# Table of surface energy and band gap for films with (11-20) faces

This update covers 16 films with (11-20) faces, with the surface energy and band gap of each calculated with PBE in Quantum ESPRESSO.

```json
[
  {"crystal": "MoC(11-20)", "crystal structure": "WC type", "film": "4.4 Å", "surface energy (J/m²)": 3.4, "band gap (eV)": 0.00},
  {"crystal": "TiNbCN(11-20)", "crystal structure": "R3m", "film": "9.3 Å", "surface energy (J/m²)": 2.7, "band gap (eV)": 0.00},
  {"crystal": "Pt(11-20)", "crystal structure": "hcp", "film": "8.3 Å", "surface energy (J/m²)": 1.8, "band gap (eV)": 0.00},
  {"crystal": "TiNbN2(11-20)", "crystal structure": "P3m1", "film": "8.0 Å", "surface energy (J/m²)": 1.3, "band gap (eV)": 0.00},
  {"crystal": "Cu2Au(11-20)", "crystal structure": "CdI2 type", "film": "7.0 Å", "surface energy (J/m²)": 1.1, "band gap (eV)": 0.00},
  {"crystal": "Li2IrReO6(11-20)", "crystal structure": "R-3", "film": "5.1 Å", "surface energy (J/m²)": 0.9, "band gap (eV)": 0.40},
  {"crystal": "Si2GeC(11-20)", "crystal structure": "R3m", "film": "3.6 Å", "surface energy (J/m²)": 0.7, "band gap (eV)": 0.88},
  {"crystal": "SrGe2(11-20)", "crystal structure": "CdI2 type", "film": "8.4 Å", "surface energy (J/m²)": 0.6, "band gap (eV)": 0.00},
  {"crystal": "ZnCdO2(11-20)", "crystal structure": "R3m", "film": "3.4 Å", "surface energy (J/m²)": 0.5, "band gap (eV)": 1.57},
  {"crystal": "AlCuTe2(11-20)", "crystal structure": "R-3m", "film": "6.0 Å", "surface energy (J/m²)": 0.5, "band gap (eV)": 0.00},
  {"crystal": "AlIn4As3P2(11-20)", "crystal structure": "R3m", "film": "4.2 Å", "surface energy (J/m²)": 0.4, "band gap (eV)": 1.77},
  {"crystal": "SnP(11-20)", "crystal structure": "P-3m1", "film": "6.2 Å", "surface energy (J/m²)": 0.4, "band gap (eV)": 0.00},
  {"crystal": "Ga5BiSb4(11-20)", "crystal structure": "R3m", "film": "4.4 Å", "surface energy (J/m²)": 0.3, "band gap (eV)": 0.85},
  {"crystal": "K2NaCl3(11-20)", "crystal structure": "P-3m1", "film": "4.3 Å", "surface energy (J/m²)": 0.2, "band gap (eV)": 4.53},
  {"crystal": "CdS(11-20)", "crystal structure": "NiAs type", "film": "7.6 Å", "surface energy (J/m²)": 0.2, "band gap (eV)": 1.54},
  {"crystal": "ZnTe(11-20)", "crystal structure": "wurtzite", "film": "4.4 Å", "surface energy (J/m²)": 0.2, "band gap (eV)": 2.68}
]
```

Averaged over the 3 crystals that contain carbon, the surface energy is 2.3 J/m². The other crystals average 0.6 J/m². As a rough rule here, the higher the surface energy, the smaller the band gap. Li2IrReO6(11-20) and SnP(11-20) go against this. The surface energy of Li2IrReO6(11-20) is higher (0.9 J/m² versus 0.4 J/m²), but its band gap, 0.40 eV, is larger than the 0.00 eV of SnP(11-20).